Volume per atom and effective electron mass of crystals of three elements

All values in the table are calculated results: the volume per atom and effective electron mass of 10 crystals of three elements, obtained with rev-vdW-DF2 in CP2K.

| crystal | volume per atom (Å³) | electron mass (mₑ) |
|---|---|---|
| Ge2As2Te5 (P-3m1) | 28.4 | 0.081 |
| SrTiO3 (Imma) | 12.1 | 0.587 |
| Cd2SeS (P-4m2) | 27.7 | 0.067 |
| RbCdBr3 (cubic perovskite) | 33.7 | 0.145 |
| CsLi2Cl3 (Cmcm) | 26.4 | 0.427 |
| Ge8Se7S (Pm) | 24.0 | 0.262 |
| GeSnS2 (Pmc2_1) | 23.6 | 0.306 |
| Al3In2Sb5 (Imm2) | 32.5 | 0.032 |
| SrHfO3 (Imma) | 13.7 | 0.552 |
| Pd3P2S8 (P-3m1) | 22.7 | 0.995 |

- The volume per atom ranges from 12.1 Å³ for SrTiO3 up to 33.7 Å³ for RbCdBr3.
- When we compare the effective electron mass with the volume per atom, we see that a larger effective electron mass usually comes with a smaller volume per atom.
- One case that goes against this is RbCdBr3 compared with Cd2SeS. With an effective electron mass of 0.145 mₑ against 0.067 mₑ, RbCdBr3 has the larger effective electron mass, but its volume per atom of 33.7 Å³ is larger than the 27.7 Å³ of Cd2SeS.